For 17 crystals that contain copper, the isotopically pure lattice thermal conductivity at 300 K, volume per atom and density were calculated with PET-OMat-S using UPET 0.3.1, and the results are given in the table.

```
crystal,"lattice thermal conductivity at 300 K, single isotopes (W/(m K))",volume per atom (Å³),density (g/cm³)
GaCuHg2Te4 (I-4),1.3,32.23,6.7
CuSbS2 (Pnma),2.5,21.22,4.9
Li2CuSb (F-43m),2.7,15.91,5.2
AlCuSe2 (I-42d),3.8,22.16,4.7
ZnCu2GeSe4 (I-4),5.0,22.54,5.3
CuBSe2 (I-42d),5.2,17.22,5.6
Cu2ZnSnS4 (P-42c),7.2,20.34,4.5
CuInS2 (I-42d),7.2,21.73,4.6
Cu2ZnSnS4 (I-4),7.8,20.34,4.5
Cu2ZnSnS4 (P-42m),8.2,20.33,4.5
GaIn2Cu3O6 (C2/m),11.9,13.22,6.1
LaCuO2 (R-3m),12.5,18.28,5.3
YCuO2 (P6_3/mmc),17.1,15.56,4.9
GaCuO2 (P6_3/mmc),17.4,11.38,6.0
GaCuO2 (R-3m),18.6,11.38,6.0
InCuO2 (R-3m),19.5,14.24,6.1
AlCuO2 (P6_3/mmc),45.5,10.20,5.0
```

The isotopically pure lattice thermal conductivity at 300 K is highest for AlCuO2 (45.5 W/(m K)) and lowest for GaCuHg2Te4 (1.3 W/(m K)). An inverse relation between volume per atom and isotopically pure lattice thermal conductivity at 300 K is seen: the crystals with a larger volume per atom mostly show a lower isotopically pure lattice thermal conductivity at 300 K. One deviation is seen for Cu2ZnSnS4 (P-42c) compared with Li2CuSb: the volume per atom is larger for Cu2ZnSnS4 (P-42c) (20.34 Å³) than for Li2CuSb (15.91 Å³), whereas the isotopically pure lattice thermal conductivity at 300 K of Cu2ZnSnS4 (P-42c) (7.2 W/(m K)) is higher than that of Li2CuSb (2.7 W/(m K)). The 7 crystals that contain oxygen have a mean isotopically pure lattice thermal conductivity at 300 K of 20.4 W/(m K), compared with 5.1 W/(m K) for the remaining crystals.